The table lists the formation energy and band gap of 10 crystals of space group Pm that contain arsenic, calculated with LDA in CP2K. Unlike the other columns, the mean atomic mass follows directly from the formula.

\begin{tabular}{lrrr}
\hline
crystal & mean atomic mass (u) & formation energy (eV/atom) & band gap (eV) \\
\hline
Sc2GaAsN4 & 36.32 & -1.107 & 1.2 \\
Y2GaAsN4 & 47.31 & -0.978 & 0.7 \\
Al6As4PN & 42.21 & -0.584 & 0.0 \\
AlGaIn2AsN3 & 55.41 & -0.468 & 0.0 \\
Ga6As4PN & 63.58 & -0.307 & 0.0 \\
AlGa4In3As8 & 78.11 & -0.288 & 0.0 \\
AlGa2InSb2As2 & 84.33 & -0.209 & 0.0 \\
Al2InSbAs4 & 73.78 & -0.154 & 0.0 \\
In6As4PN & 86.13 & -0.134 & 0.0 \\
AlBSbAs & 58.62 & 0.173 & 0.0 \\
\hline
\end{tabular}

Crystals with a higher formation energy tend to have a higher mean atomic mass. The tendency does not hold for AlBSbAs and AlGa4In3As8. Although AlBSbAs has the higher formation energy, 0.173 eV/atom compared with −0.288 eV/atom, its mean atomic mass of 58.62 u is lower than the 78.11 u of AlGa4In3As8.

For the 3 crystals that contain antimony, the mean formation energy is −0.063 eV/atom. For the remaining crystals it is −0.552 eV/atom. Of the crystals listed, AlBSbAs has the highest formation energy (0.173 eV/atom) and Sc2GaAsN4 the lowest formation energy (−1.107 eV/atom). Down one group of the periodic table, the series Al6As4PN −0.584 eV/atom, Ga6As4PN −0.307 eV/atom, In6As4PN −0.134 eV/atom shows a formation energy that rises step by step.

Calculations of this kind say nothing about whether each of these crystals can be prepared. Several are hypothetical.